# Calculated density and mean nearest-neighbour distance of crystals that contain tellurium

This table summarises the density and mean nearest-neighbour distance of 12 crystals that contain tellurium. The values are not measured but were calculated with PET-OMAD-S in UPET 0.3.1. It should be kept in mind that the mean atomic mass is determined by the formula, not by the calculations.

\begin{tabular}{lrrrr}
\hline
crystal & structure & density (g/cm³) & mean atomic mass (u) & mean nearest-neighbour distance (Å) \\
\hline
SnTe & P6\_3/mmc & 5.3 & 123.16 & 3.0817 \\
InTe & I4/mcm & 6.6 & 121.21 & 2.9992 \\
NaInTe2 & I4/mcm & 5.4 & 98.25 & 2.9878 \\
CdHg5Te6 & P31m & 7.5 & 156.75 & 2.8182 \\
Sc4Te2Se & R-3m & 5.2 & 73.43 & 2.8019 \\
MgCdTe2 & Pmc2\_1 & 4.8 & 97.98 & 2.7912 \\
NbAg3Te2S2 & Cmm2 & 5.4 & 91.98 & 2.4806 \\
AlInHgTe2S2 & C2 & 5.5 & 94.53 & 2.4515 \\
Zn5TeSe2S2 & Imm2 & 5.1 & 67.66 & 2.4096 \\
Zn4TeSe2S & Cm & 5.3 & 72.39 & 2.4001 \\
MgZn5Te2S4 & P3m1 & 4.5 & 61.22 & 2.3997 \\
InCuTeO & Pmm2 & 6.6 & 80.49 & 2.2283 \\
\hline
\end{tabular}

As a rule, though with some exceptions, the crystals with a higher mean atomic mass are also those with a larger mean nearest-neighbour distance. One departure concerns AlInHgTe2S2 and Sc4Te2Se. With a mean atomic mass of 94.53 u, AlInHgTe2S2 exceeds Sc4Te2Se (73.43 u), while its mean nearest-neighbour distance, at 2.4515 Å, is smaller than that of Sc4Te2Se, at 2.8019 Å. SnTe stands at the upper end of the range, with a mean nearest-neighbour distance of 3.0817 Å, and InCuTeO at the lower end, with 2.2283 Å.